Computed maximum atomic spin moments for crystals of three elements

For 10 crystals of three elements, the maximum atomic spin moments were calculated with WC in Quantum ESPRESSO 7.5. The values are collected in the following table. Structural relaxation preceded these calculations and was performed with PBE. The mean atomic mass requires no calculation, since it is determined by the formula alone.

```
crystal,structure,mean atomic mass (u),max. spin moment of an atom (μB)
Ti6CoCu,P-6m2,51,0.0
CoNiSi,half-Heusler,49,1.3
VPO4,Cmcm,24,1.5
VCrO4,I4_1md,28,2.0
MgCoO2,P3m1,29,2.4
SrMnO3,P6_3/mmc,38,2.4
Fe4PdRu,Cmme,72,2.8
Fe5NiO8,F-43m,33,3.4
ZnFe5O8,F-43m,34,3.6
MnCdO2,C2/m,50,4.0
```

- No clear trend connects the maximum atomic spin moment with the mean atomic mass among these crystals.
- The 3 crystals that contain cobalt have a mean maximum atomic spin moment of 1.2 μB, while the others average 2.8 μB.
- Among these crystals, MnCdO2 has the largest maximum atomic spin moment, at 4.0 μB, and Ti6CoCu the smallest, at 0.0 μB.